All 9 crystals of space group P6_3/mmc that contain carbon in the table were calculated in SevenNet 0.13.0 with SevenNet-0, and the density, lattice parameter a and formation energy given are the resulting values.

```
crystal   density (g/cm³)  a (Å)  formation energy (eV/atom)
Zr2AlC                5.2   3.33                       -0.68
TaW3C2               16.3   2.96                        0.01
Nb2AlC                6.3   3.14                       -0.56
Sc2GaC                4.1   3.32                       -0.59
V2GeC                 6.5   3.01                       -0.55
Ta3Al3C5              9.0   3.27                       -0.40
Nb2GaC                7.5   3.18                       -0.55
Zr3Al3C5              5.1   3.36                       -0.59
Nb2InC                8.0   3.21                       -0.46
```

In this set, TaW3C2 has the smallest lattice parameter a, at 2.96 Å, and Zr3Al3C5 the largest lattice parameter a, at 3.36 Å. On the whole, crystals with a larger lattice parameter a have a lower formation energy, though the trend is not strict. One exception is Ta3Al3C5 against Nb2AlC: Ta3Al3C5 has the larger lattice parameter a (3.27 Å against 3.14 Å), yet its formation energy is higher, at -0.40 eV/atom compared with -0.56 eV/atom. Replacing one element by the one below it in its group gives the series Nb2AlC 3.14 Å, Nb2GaC 3.18 Å, Nb2InC 3.21 Å, and the lattice parameter a rises each time. The 4 crystals that contain aluminium have a mean lattice parameter a of 3.27 Å, compared with 3.14 Å for the rest.